Here we give calculated elastic constant C44, maximum zone-centre phonon frequency without LO shift and Debye temperature for 12 crystals of two elements. All values come from PBE runs in the unnamed code.

| crystal | structure | C44 (GPa) | max. phonon at Γ, no LO shift (cm⁻¹) | elastic Debye temperature (K) |
|---|---|---|---|---|
| Ge2B13 | R-3m | 82 | 928.87 | 872.9 |
| FeCo | CsCl type | 134 | 244.62 | 496.0 |
| AlP | wurtzite | 38 | 425.62 | 534.2 |
| Pd2Si | I4/mmm | 44 | 308.58 | 293.5 |
| InAg3 | Cu3Au type | 35 | 139.81 | 184.7 |
| SiO2 | P3_121 | 52 | 1130.67 | 559.1 |
| Mg3In | Cu3Au type | 19 | 229.60 | 273.1 |
| SnC7 | P-43m | 204 | 1153.18 | 999.9 |
| NbC | rock salt | 166 | 516.54 | 750.4 |
| AlIr | CsCl type | 126 | 278.51 | 364.1 |
| CdS | wurtzite | 15 | 280.17 | 218.8 |
| MoO3 | ReO3 type | 62 | 517.20 | 704.1 |

Looking across the table, Debye temperature and maximum zone-centre phonon frequency without LO shift mostly move together, a higher Debye temperature usually meaning a higher maximum zone-centre phonon frequency without LO shift. FeCo runs against this trend: its Debye temperature is higher than that of Pd2Si (496.0 K against 293.5 K), yet its maximum zone-centre phonon frequency without LO shift, at 244.62 cm⁻¹, is lower than the 308.58 cm⁻¹ of Pd2Si. Likewise, the maximum zone-centre phonon frequency without LO shift of NbC is lower than that of SiO2 (516.54 cm⁻¹ against 1130.67 cm⁻¹), even though NbC has the higher Debye temperature, 750.4 K compared with 559.1 K. The highest maximum zone-centre phonon frequency without LO shift in the table belongs to SnC7 (1153.18 cm⁻¹), the lowest to InAg3 (139.81 cm⁻¹).